## Films that contain silicon: density of states near the Fermi level and work function

This file holds density of states near the Fermi level and work function for 16 films that contain silicon. The values come from optB88-vdW calculations run in CP2K 2026.2. The structures used here come from an earlier relaxation with r2SCAN.

```json
[
  {"crystal": "VWSi4(010)", "crystal structure": "Cmmm", "film": "3.9 Å", "DOS within 0.2 eV of the Fermi level (states/eV per atom)": 1.15, "work function (eV)": 4.5},
  {"crystal": "TiTa2Si2(100)", "crystal structure": "P4/mbm", "film": "9.9 Å", "DOS within 0.2 eV of the Fermi level (states/eV per atom)": 0.76, "work function (eV)": 4.5},
  {"crystal": "WMoSi4(110)", "crystal structure": "P4/mmm", "film": "6.8 Å", "DOS within 0.2 eV of the Fermi level (states/eV per atom)": 0.62, "work function (eV)": 4.5},
  {"crystal": "WSiGe(100)", "crystal structure": "I4mm", "film": "9.8 Å", "DOS within 0.2 eV of the Fermi level (states/eV per atom)": 0.55, "work function (eV)": 4.9},
  {"crystal": "TiSi2(110)", "crystal structure": "Fddd", "film": "6.2 Å", "DOS within 0.2 eV of the Fermi level (states/eV per atom)": 0.48, "work function (eV)": 5.1},
  {"crystal": "HfReSi(10-10)", "crystal structure": "P-62m", "film": "12.0 Å", "DOS within 0.2 eV of the Fermi level (states/eV per atom)": 0.48, "work function (eV)": 4.5},
  {"crystal": "MgIr2Si(110)", "crystal structure": "Heusler", "film": "8.4 Å", "DOS within 0.2 eV of the Fermi level (states/eV per atom)": 0.47, "work function (eV)": 4.8},
  {"crystal": "NbWSi2Ge2(100)", "crystal structure": "C2/m", "film": "16.3 Å", "DOS within 0.2 eV of the Fermi level (states/eV per atom)": 0.46, "work function (eV)": 4.4},
  {"crystal": "BaPt4Si4(001)", "crystal structure": "I4/m", "film": "6.9 Å", "DOS within 0.2 eV of the Fermi level (states/eV per atom)": 0.43, "work function (eV)": 4.3},
  {"crystal": "Sc2Pt3Si2(010)", "crystal structure": "Pbam", "film": "13.0 Å", "DOS within 0.2 eV of the Fermi level (states/eV per atom)": 0.42, "work function (eV)": 3.8},
  {"crystal": "HfMo2Si6(001)", "crystal structure": "C222", "film": "13.0 Å", "DOS within 0.2 eV of the Fermi level (states/eV per atom)": 0.39, "work function (eV)": 4.5},
  {"crystal": "ZrWSi2(010)", "crystal structure": "Pmc2_1", "film": "5.0 Å", "DOS within 0.2 eV of the Fermi level (states/eV per atom)": 0.32, "work function (eV)": 4.1},
  {"crystal": "Pd6Si2Ge(10-10)", "crystal structure": "P-62m", "film": "5.7 Å", "DOS within 0.2 eV of the Fermi level (states/eV per atom)": 0.31, "work function (eV)": 4.8},
  {"crystal": "NiSi(100)", "crystal structure": "Pmmn", "film": "17.7 Å", "DOS within 0.2 eV of the Fermi level (states/eV per atom)": 0.31, "work function (eV)": 4.9},
  {"crystal": "TiRu2Si(110)", "crystal structure": "Heusler", "film": "14.7 Å", "DOS within 0.2 eV of the Fermi level (states/eV per atom)": 0.30, "work function (eV)": 4.6},
  {"crystal": "TaSiC2(11-20)", "crystal structure": "R3m", "film": "4.8 Å", "DOS within 0.2 eV of the Fermi level (states/eV per atom)": 0.28, "work function (eV)": 4.7}
]
```

VWSi4(010) has the highest density of states near the Fermi level in the table, 1.15 states/eV per atom. TaSiC2(11-20) has the lowest density of states near the Fermi level, 0.28 states/eV per atom. Knowing the density of states near the Fermi level of a crystal here does not help predict its work function. The 5 crystals that contain tungsten have a mean density of states near the Fermi level of 0.62 states/eV per atom. The others have a mean of 0.42 states/eV per atom.